Effective electron mass and minimum direct gap of crystals that contain barium

The following table gives effective electron mass and minimum direct gap for 8 crystals that contain barium, as calculated by VASP at the r2SCAN+rVV10 level. All structures had been relaxed beforehand using PBE. Mean atomic mass is derived from the formula, not from the calculations.

| crystal | structure | mean atomic mass (u) | electron mass (mₑ) | minimum direct gap (eV) |
|---|---|---|---|---|
| Ba2HfSi2O8 | P4bm | 49.0 | 0.499 | 4.86 |
| Ba2SrHf3O9 | P-3m1 | 69.4 | 0.484 | 4.35 |
| Ba3ZrHf2O9 | P4/mmm | 66.9 | 0.549 | 4.04 |
| BaSrZr2O6 | Pmm2 | 50.3 | 0.613 | 4.03 |
| Ba3ZrTi2O9 | Pmm2 | 49.5 | 0.828 | 2.95 |
| Ba2TaBiO6 | C2/m | 76.1 | 0.492 | 2.90 |
| Ba2ZrPbO6 | Fm-3m | 66.9 | 0.368 | 2.47 |
| Ba2SrTi3O9 | P-3m1 | 43.3 | 0.631 | 2.32 |

A larger effective electron mass mostly goes with a lower mean atomic mass. One exception: effective electron mass is 0.613 mₑ for BaSrZr2O6 and 0.499 mₑ for Ba2HfSi2O8, while mean atomic mass is 50.3 u for BaSrZr2O6 and 49.0 u for Ba2HfSi2O8, so the mean atomic mass of BaSrZr2O6 is higher despite its larger effective electron mass. Effective electron mass: maximum 0.828 mₑ for Ba3ZrTi2O9, minimum 0.368 mₑ for Ba2ZrPbO6.